The following table holds calculated mean nearest-neighbour distance and surface energy for 11 films with (010) faces. The calculations used EAM and were run in LAMMPS.

| crystal | crystal structure | film | mean nearest-neighbour distance (Å) | surface energy (J/m²) |
|---|---|---|---|---|
| W4Mo(010) | Fmmm | 9.0 Å | 2.72 | 2.49 |
| Fe2CoNi(010) | Cm | 7.5 Å | 2.46 | 1.93 |
| TiW2(010) | Cmmm | 6.7 Å | 2.73 | 1.84 |
| AgW3(010) | Immm | 8.8 Å | 2.75 | 1.80 |
| Fe3Co2(010) | Fmmm | 5.9 Å | 2.44 | 1.69 |
| Fe2Co(010) | Fmmm | 4.0 Å | 2.43 | 1.68 |
| CoCu3Ag(010) | Imm2 | 5.5 Å | 2.52 | 1.53 |
| NiCu5(010) | Cmmm | 5.3 Å | 2.52 | 1.50 |
| Al3Ni(010) | Pnma | 3.7 Å | 2.42 | 1.50 |
| CuAu(010) | C2/m | 9.6 Å | 2.63 | 1.46 |
| AgAu3(010) | C2/m | 4.3 Å | 2.67 | 1.16 |

The highest surface energy in the table belongs to W4Mo(010), the lowest surface energy to AgAu3(010). No tendency connects the surface energy with the mean nearest-neighbour distance among these crystals. A mean surface energy of 2.04 J/m² is found for the 3 crystals that contain tungsten, compared with 1.56 J/m² for the rest.